# Comparing maximum shift of a host atom and outward shift of the neighbours across point defects in crystals that contain titanium

For this part of the report we calculated the maximum shift of a host atom and outward shift of the neighbours of 7 point defects in crystals that contain titanium using PBEsol in VASP, and the results are collected in the table.

```
crystal	crystal structure	defect	max. shift of a host atom (Å)	mean outward shift of neighbours (Å)
ZrTiO4	Pmc2_1	Ti vacancy, cell of 23 atoms	1.1	0.325
TiO2	P6_3/mmc	O vacancy (site 1 of 2), cell of 35 atoms	0.2	-0.163
HfTiNb2Si4	R3m	Hf vacancy, cell of 31 atoms	0.2	-0.215
TiAl3	C2/m	Ti-on-Al antisite (next to 7 Al and 5 Ti), cell of 24 atoms	0.1	0.006
TiNbAl6	Cmmm	Ti vacancy, cell of 31 atoms	0.1	-0.007
ZrTi3N4	Pm-3m	Zr vacancy, cell of 31 atoms	0.1	-0.030
TiCo2Sn	Heusler	Sn-on-Ti antisite, cell of 32 atoms	0.1	0.022
```

Knowing the outward shift of the neighbours of a crystal in this table does not tell us much about its maximum shift of a host atom. The largest outward shift of the neighbours we found belongs to the Ti vacancy in ZrTiO4, at 0.325 Å. The smallest belongs to the Hf vacancy in HfTiNb2Si4, at -0.215 Å.